Using VASP, r2SCAN calculations were carried out for 14 crystals of space group Pm-3m. The table holds their calculated elastic constant C11, Poisson's ratio, mean nearest-neighbour distance and density.

```
crystal   C11 (GPa)  Poisson's ratio  mean nearest-neighbour distance (Å)  density (g/cm³)
Sc3AlN        240.2            0.184                                2.389              3.4
Ca3AsBr3       89.8            0.226                                2.964              3.5
Y3ScP4        210.1            0.214                                2.801              4.1
Sc3GaO        215.5            0.236                                2.354              4.5
Mg3CuO4       307.9            0.235                                2.096              4.5
Mg3CdO4       269.9            0.250                                2.196              4.9
VO            612.2            0.253                                1.949              5.6
Zr3TiN4       556.6            0.244                                2.260              6.8
NbO           563.7            0.246                                2.109              7.2
AlIn3N4       309.8            0.251                                2.274              7.5
YIn3N4        292.0            0.243                                2.366              7.7
GaIn3N4       299.2            0.258                                2.289              8.1
Bi            130.4            0.325                                3.250             10.1
TaO           602.2            0.241                                2.107             13.1
```

A higher density tended to go with a higher Poisson's ratio. Against this, TaO had a higher density than VO (13.1 g/cm³ and 5.6 g/cm³), while its Poisson's ratio was lower (0.241 and 0.253). Likewise, YIn3N4 showed the higher density (7.7 g/cm³, compared with 4.9 g/cm³ for Mg3CdO4), while its Poisson's ratio was lower (0.243, compared with 0.250).